The following table holds calculated density, mean nearest-neighbour distance and band gap for 11 crystals that contain oxygen. We run all calculations with r2SCAN in VASP 6.6.1.

```
crystal            structure  density (g/cm³)  mean nearest-neighbour distance (Å)  band gap (eV)
Si3GeO8                  P-4            2.610                               1.6273            5.9
ScSbO3                   R-3            5.209                               2.0584            3.0
ZrHf2TiO8               P2/m            7.182                               2.0330            2.7
ZrHfTi2O8               Pmmm            5.886                               2.0035            2.3
BaNaHfBiO6            P4/nmm            7.501                               2.2221            2.0
GeSb2O6                P-31m            5.801                               2.0392            1.9
FeBO3                   R-3c            4.221                               1.5104            1.7
MgVO3       cubic perovskite            3.951                               2.0182            0.0
HfNb3O8                 C222            6.496                               2.0201            0.0
FeO                   I4/mmm            6.008                               2.0964            0.0
Al2CdSnO6              P-6m2            5.136                               1.9902            0.0
```

We find no clear link between band gap and density in these data.